A table of crystals that contain tungsten and their product of resistivity and mean free path and density of states near the Fermi level

We calculated the product of resistivity and mean free path and density of states near the Fermi level for 11 crystals that contain tungsten with PBEsol in VASP, and the results are listed below.

| crystal | structure | resistivity × mean free path (×10⁻¹⁶ Ω m²) | DOS within 0.2 eV of the Fermi level (states/eV per atom) |
|---|---|---|---|
| AgIr2W | P4/mmm | 6.2 | 0.790 |
| AgW | Cmme | 10.6 | 0.488 |
| W3Mo | P4/mmm | 7.7 | 0.527 |
| Ta2WMo3 | P4/mmm | 8.1 | 0.473 |
| AlCuW | Imma | 21.7 | 0.316 |
| NiW | P4/mmm | 6.5 | 0.909 |
| WGe | Pmma | 6.2 | 0.928 |
| W3Mo | R-3m | 7.7 | 0.489 |
| W2Si3Ge | Amm2 | 45.1 | 0.115 |
| WMoN | Imma | 10.0 | 0.500 |
| NiWMo | P3m1 | 7.7 | 1.069 |

The density of states near the Fermi level runs from 0.115 states/eV per atom for W2Si3Ge up to 1.069 states/eV per atom for NiWMo. Crystals with a higher density of states near the Fermi level mostly have a smaller product of resistivity and mean free path. The trend is not followed by NiWMo and AgIr2W. The density of states near the Fermi level of NiWMo is higher (1.069 states/eV per atom, against 0.790 states/eV per atom for AgIr2W), while the product of resistivity and mean free path of NiWMo, at 7.7 ×10⁻¹⁶ Ω m², is larger than the 6.2 ×10⁻¹⁶ Ω m² of AgIr2W.